**Calculated change in volume per atom and distance to the site's neighbours of point defects in crystals that contain gallium**

The table below lists the change in volume per atom and distance to the site's neighbours of 12 point defects in crystals that contain gallium, calculated with GFN1-xTB in tblite.

| crystal | crystal structure | defect | change in volume (%) | mean distance to neighbours (Å) |
|---|---|---|---|---|
| GaInAsP | R3m | O-doped, cell of 32 atoms | −2.55 | 2.30 |
| Al3Ga3AsP5 | P1 | Be-doped, cell of 36 atoms | −2.03 | 2.29 |
| AlGa5As6 | P3m1 | Zn-doped, cell of 36 atoms | −0.02 | 2.56 |
| AlGa2As3 | I-4m2 | Sn-doped, −1.2% biaxial strain in the (001) plane, cell of 30 atoms | 0.82 | 2.69 |
| GaIn2As3 | P3m1 | 16.7% Ge | 1.02 | 2.53 |
| GaIn4SbP4 | R3m | Se-doped, cell of 30 atoms | 1.10 | 2.64 |
| Ga2In2AsP3 | R3m | Pb-doped, cell of 32 atoms | 1.44 | 2.63 |
| AlGaInP3 | P3m1 | Cd-doped, cell of 36 atoms | 1.62 | 2.73 |
| GaAs | wurtzite | Pb-doped, cell of 36 atoms | 1.98 | 2.78 |
| Al5GaP6 | Cm | Se-doped, cell of 36 atoms | 2.13 | 2.53 |
| Al4GaP5 | R3m | Cd-doped, cell of 30 atoms | 2.19 | 2.69 |
| Al2GaAsP2 | I-4m2 | 25% Pb | 6.41 | 2.78 |

On the whole, the distance to the site's neighbours is larger where the change in volume per atom is larger, though the tendency is not strict. Se-doped Al5GaP6 and Sn-doped AlGa2As3 run against this tendency. Se-doped Al5GaP6 has the larger change in volume per atom of the two (2.13 % against 0.82 %), yet its distance to the site's neighbours is smaller (2.53 Å against 2.69 Å).